## Films that contain boron: work function and surface energy

Calculations with PBEsol in the unnamed code were performed for 17 films that contain boron, and the resulting work function and surface energy are collected in the table below.

| crystal | crystal structure | film | work function (eV) | surface energy (J/m²) |
|---|---|---|---|---|
| WB3(10-10) | R-3m | 6.0 Å | 5.42 | 3.86 |
| HfB2(10-11) | P6/mmm | 19.2 Å | 4.36 | 3.28 |
| CoNiB2(100) | Pmn2_1 | 8.9 Å | 5.36 | 3.14 |
| FeCoB2(100) | I-4m2 | 4.4 Å | 5.04 | 3.59 |
| NbB(001) | Cmcm | 6.3 Å | 3.61 | 3.59 |
| NdB6(110) | Pm-3m | 8.7 Å | 5.05 | 3.07 |
| Fe2CoNiB2(110) | Fmm2 | 3.6 Å | 4.56 | 2.80 |
| VB2(10-11) | P6/mmm | 7.8 Å | 4.72 | 2.49 |
| AlBP2(100) | C2/m | 17.7 Å | 5.26 | 0.79 |
| CrB2(10-11) | P6/mmm | 9.6 Å | 5.18 | 1.42 |
| ThB12(001) | Fm-3m | 11.3 Å | 4.99 | 3.74 |
| ThB6(311) | Pm-3m | 3.7 Å | 4.06 | 2.44 |
| CrB(001) | Cmcm | 14.5 Å | 4.82 | 4.32 |
| NiB(001) | Cmcm | 5.9 Å | 5.27 | 2.82 |
| Fe2B(101) | I4/mcm | 8.0 Å | 4.41 | 3.16 |
| MgB2(10-11) | P6/mmm | 6.3 Å | 3.77 | 2.11 |
| Ni2B(100) | I4/mcm | 9.8 Å | 4.51 | 3.13 |

Of the crystals listed, WB3(10-10) has the largest work function, at 5.42 eV, and NbB(001) the smallest, at 3.61 eV. Within this table, the surface energy gives no clear indication of the work function.